For 8 crystals that contain indium I computed the minimum optical phonon frequency, mean nearest-neighbour distance and bulk modulus using PBE as implemented in VASP. The values are collected below.

| crystal | min. optical phonon at Γ (cm⁻¹) | mean nearest-neighbour distance (Å) | bulk modulus (GPa) |
|---|---|---|---|
| Sc2AlInN4 (P3m1) | 84.33 | 2.04 | 143.7 |
| Ti2InNi2P (R3m) | 122.30 | 2.38 | 133.4 |
| In5AsP4 (R3m) | 35.41 | 2.59 | 56.7 |
| AlIn4As5 (R3m) | 31.88 | 2.61 | 51.4 |
| In4SbAsP2 (Pm) | 33.30 | 2.63 | 48.7 |
| AlGaIn3Sb5 (Cm) | 36.64 | 2.77 | 40.4 |
| InBi (wurtzite) | 17.59 | 2.96 | 30.5 |
| Cs4VInP4 (I222) | 29.67 | 2.79 | 16.7 |

Of all entries, Sc2AlInN4 comes out with the highest bulk modulus (143.7 GPa), while Cs4VInP4 has the lowest (16.7 GPa). There is a tendency for the bulk modulus to be lower in crystals whose mean nearest-neighbour distance is larger, but it does not hold for every pair. InBi does not fit this: its mean nearest-neighbour distance is larger than that of Cs4VInP4 (2.96 Å against 2.79 Å), yet its bulk modulus is higher (30.5 GPa against 16.7 GPa).